**Bismuth vacancies compared by defect formation energy, maximum shift of a host atom, outward shift of the neighbours and maximum gap near the Fermi level**

We start from 6 bismuth vacancies. For each of them the table gives the defect formation energy, maximum shift of a host atom, outward shift of the neighbours and maximum gap near the Fermi level, calculated at the PBEsol level with the unnamed plane-wave code.

<table>
<tr><th>crystal</th><th>crystal structure</th><th>defect</th><th>defect formation energy (eV)</th><th>max. shift of a host atom (Å)</th><th>mean outward shift of neighbours (Å)</th><th>max. gap near the Fermi level (eV)</th></tr>
<tr><td>GeBi2O5</td><td>Cmc2_1</td><td>Bi vacancy, cell of 31 atoms</td><td>6.73</td><td>0.79</td><td>0.375</td><td>1.87</td></tr>
<tr><td>NaTi2BiO6</td><td>R3</td><td>Bi vacancy, cell of 39 atoms</td><td>5.48</td><td>0.37</td><td>0.106</td><td>1.63</td></tr>
<tr><td>KBi2SbO6</td><td>R3</td><td>Bi vacancy (site 1 of 2), cell of 39 atoms</td><td>4.94</td><td>1.02</td><td>0.295</td><td>1.58</td></tr>
<tr><td>SrAgBiSe3</td><td>P2_1/m</td><td>Bi vacancy, cell of 23 atoms</td><td>3.26</td><td>0.30</td><td>-0.041</td><td>1.34</td></tr>
<tr><td>LiBiO3</td><td>R-3</td><td>Bi vacancy, cell of 39 atoms</td><td>10.13</td><td>0.52</td><td>0.315</td><td>0.58</td></tr>
<tr><td>GeBi2Te4</td><td>–</td><td>Bi vacancy (site 1 of 2), sheet, cell of 27 atoms</td><td>1.53</td><td>0.43</td><td>-0.063</td><td>0.56</td></tr>
</table>

- In most cases, the crystal with the higher defect formation energy also has the larger outward shift of the neighbours.
- Compare the Bi vacancy in NaTi2BiO6 with the Bi vacancy in KBi2SbO6. Although the Bi vacancy in NaTi2BiO6 has the higher defect formation energy of the two (5.48 eV against 4.94 eV), its outward shift of the neighbours of 0.106 Å is smaller than the 0.295 Å of the Bi vacancy in KBi2SbO6.
- Of the crystals in the table, the Bi vacancy in LiBiO3 has the highest defect formation energy, 10.13 eV, and the Bi vacancy in GeBi2Te4 has the lowest, 1.53 eV.

The defects are neutral, and their energies are for atoms exchanged with the pure elements.